The table lists density, Poisson's ratio, longitudinal speed of sound and Young's modulus for 10 crystals that contain germanium. All values were calculated with r2SCAN in VASP.

```
crystal    structure  density (g/cm³)  Poisson's ratio  longitudinal speed of sound (km/s)  Young's modulus (GPa)
GeSn       rock salt            6.733            0.330                               3.830                   66.7
NiGe       CsCl type            8.616            0.468                               4.396                   29.1
Ge4TeSe3        Cmmm            5.848            0.186                               4.583                  112.3
Fe3Ge     Cu3Au type            8.097            0.303                               5.648                  190.1
Si3Ge5          Amm2            4.055            0.239                               5.816                  116.5
FeCoRuGe       F-43m            9.554            0.335                               5.915                  221.4
SiGe          P6_3mc            3.918            0.199                               6.549                  151.9
SiGe            Pmma            3.907            0.206                               6.599                  151.9
Si2Ge          I-4m2            3.413            0.199                               7.202                  159.4
Si2GeC3       P6_3mc            4.205            0.162                              10.523                  436.5
```

A higher density mostly goes with a higher Poisson's ratio in this table. Compare Ge4TeSe3 with SiGe (Pmma). Ge4TeSe3 has the higher density (5.848 g/cm³ against 3.907 g/cm³), but its Poisson's ratio is lower (0.186 against 0.206). The highest Poisson's ratio is that of NiGe, at 0.468. The lowest Poisson's ratio is that of Si2GeC3, at 0.162.